**Lattice parameter b and density of states near the Fermi level for a set of crystals of space group Pm that contain platinum**

Calculated lattice parameter b and density of states near the Fermi level are given for 14 crystals of space group Pm that contain platinum, using PBEsol as implemented in Quantum ESPRESSO. As with any such calculation, the results leave open whether all of these crystals can be made. Several exist only on paper.

```
crystal       b (Å)  DOS within 0.2 eV of the Fermi level (states/eV per atom)
Pd3PtSi3Ge   3.5204                                                        0.3
AgPt         2.7752                                                        0.6
CoNiPt2Si4   3.3886                                                        0.3
VPtSiGe      3.2534                                                        0.6
TiPtIr2Si4   3.7563                                                        0.5
NiPt3Si3Ge   3.5556                                                        0.3
NiPtSiGe     3.4837                                                        0.3
NiPt2IrSi4   3.5079                                                        0.2
HfPt4Si3     3.8599                                                        0.4
Pt2Ir2Si3Ge  3.5714                                                        0.1
PdPt2RuGe4   3.6411                                                        0.3
PdPtIr2Si4   3.5298                                                        0.2
ZrPt3Si3Ge   3.8233                                                        0.4
Pt4SiGe3     3.6644                                                        0.2
```

Lattice parameters b range from 2.7752 Å for AgPt to 3.8599 Å for HfPt4Si3. No clear relation between lattice parameter b and density of states near the Fermi level is apparent in this table.